The following table contains calculated values of the formation energy, volume per atom and density for 9 crystals of space group P3m1 that contain nitrogen. The calculations were performed in SevenNet with SevenNet-l3i5. Unlike the other columns, the mean atomic mass derives from the chemical formula alone.

| crystal | formation energy (eV/atom) | volume per atom (Å³) | density (g/cm³) | mean atomic mass (u) |
|---|---|---|---|---|
| Y2Sc3AlN6 | -1.66 | 12.1 | 4.845 | 35.31 |
| YScAlN3 | -1.48 | 11.6 | 4.852 | 33.81 |
| YScGaN3 | -1.18 | 12.1 | 5.635 | 40.93 |
| ZnGeN2 | -0.04 | 12.0 | 5.758 | 41.51 |
| YScInN3 | -1.13 | 13.1 | 6.121 | 48.45 |
| EuSnN2 | -0.32 | 18.4 | 6.729 | 74.67 |
| TiWN2 | -0.78 | 12.1 | 8.947 | 64.93 |
| TiW4CN4 | -0.40 | 10.3 | 13.720 | 85.13 |
| TaW2MoCN3 | -0.31 | 10.5 | 13.782 | 87.33 |

A tendency is apparent: where the mean atomic mass is higher, the density is usually higher as well. This does not hold for Y2Sc3AlN6 and YScAlN3. The mean atomic mass is 35.31 u for Y2Sc3AlN6 and 33.81 u for YScAlN3, whereas the density is 4.845 g/cm³ for Y2Sc3AlN6 and 4.852 g/cm³ for YScAlN3, so that the density of Y2Sc3AlN6 is lower. Density equals the mean atomic mass divided by the volume per atom. With the mass in u and the volume in Å³, the quotient is multiplied by 1.6605 to obtain g/cm³.